The table below lists the calculated electron affinity, minimum direct gap and ionisation energy of 13 films with (100) faces that contain oxygen. All values were obtained with LAK in VASP 6.6.1. Relaxation of the crystal structures preceded these calculations and was carried out with PBE.

<table>
<tr><th>crystal</th><th>crystal structure</th><th>film</th><th>electron affinity (eV)</th><th>minimum direct gap (eV)</th><th>ionisation energy (eV)</th></tr>
<tr><td>CaPbO2(100)</td><td>Pmma</td><td>7.4 Å</td><td>1.536</td><td>1.9</td><td>3.402</td></tr>
<tr><td>Y2Si3N4O3(100)</td><td>P-42_1m</td><td>7.6 Å</td><td>2.697</td><td>1.9</td><td>4.521</td></tr>
<tr><td>ZrO2(100)</td><td>P4_2/nmc</td><td>9.1 Å</td><td>2.010</td><td>3.6</td><td>5.393</td></tr>
<tr><td>Nb2O5(100)</td><td>C2/m</td><td>19.4 Å</td><td>4.270</td><td>2.3</td><td>6.170</td></tr>
<tr><td>AlGaO3(100)</td><td>C2/m</td><td>5.9 Å</td><td>3.520</td><td>3.7</td><td>7.248</td></tr>
<tr><td>BaSeO4(100)</td><td>Pnma</td><td>4.6 Å</td><td>2.700</td><td>4.7</td><td>7.402</td></tr>
<tr><td>NbVO5(100)</td><td>Pmn2_1</td><td>3.7 Å</td><td>4.597</td><td>2.8</td><td>7.429</td></tr>
<tr><td>SiO2(100)</td><td>P4_12_12</td><td>10.2 Å</td><td>4.831</td><td>2.6</td><td>7.458</td></tr>
<tr><td>TiO2(100)</td><td>C2/m</td><td>11.7 Å</td><td>4.595</td><td>3.5</td><td>7.928</td></tr>
<tr><td>HfTiO4(100)</td><td>P-42_1m</td><td>9.5 Å</td><td>4.591</td><td>3.5</td><td>8.047</td></tr>
<tr><td>SiGeO4(100)</td><td>C2</td><td>4.2 Å</td><td>3.619</td><td>5.1</td><td>8.556</td></tr>
<tr><td>GeO2(100)</td><td>rutile</td><td>6.7 Å</td><td>6.104</td><td>3.0</td><td>8.931</td></tr>
<tr><td>CO2(100)</td><td>P4_12_12</td><td>8.2 Å</td><td>4.138</td><td>5.8</td><td>9.893</td></tr>
</table>

Read row by row, the table suggests that the electron affinity mostly follows the ionisation energy upward. The trend fails for CO2(100) against SiO2(100): CO2(100) leads in ionisation energy (9.893 eV against 7.458 eV), but its electron affinity is smaller (4.138 eV against 4.831 eV). One more counterexample is found in SiGeO4(100) and NbVO5(100). Even though SiGeO4(100) has the higher ionisation energy of the two (8.556 eV versus 7.429 eV), the electron affinity of SiGeO4(100) is smaller, at 3.619 eV compared with 4.597 eV. The spread in ionisation energy is bounded by CaPbO2(100), at 3.402 eV, and CO2(100), at 9.893 eV.